Using UPET and PET-MAD-S 1.6, we obtained the formation energy and mean nearest-neighbour distance of 6 crystals of space group P-42m, listed in the table that follows. Unlike the calculated values, the mean atomic mass comes from the formula rather than from the calculations.

| crystal | formation energy (eV/atom) | mean atomic mass (u) | mean nearest-neighbour distance (Å) |
|---|---|---|---|
| Cu2AuAsTe4 | -0.022 | 114 | 2.5981 |
| In5CuSe8 | -0.655 | 91 | 2.5383 |
| Ga5CuSe8 | -0.671 | 75 | 2.4091 |
| AlGa2SbN4 | -0.282 | 43 | 1.9723 |
| AlGa6InN8 | -0.702 | 42 | 1.9450 |
| Al5Ga2InN8 | -1.181 | 31 | 1.9198 |

Looking at the mean nearest-neighbour distance, the largest value belongs to Cu2AuAsTe4 (2.5981 Å) and the smallest to Al5Ga2InN8 (1.9198 Å). Sorting the crystals by mean nearest-neighbour distance gives exactly the same order as sorting them by mean atomic mass, with no exceptions.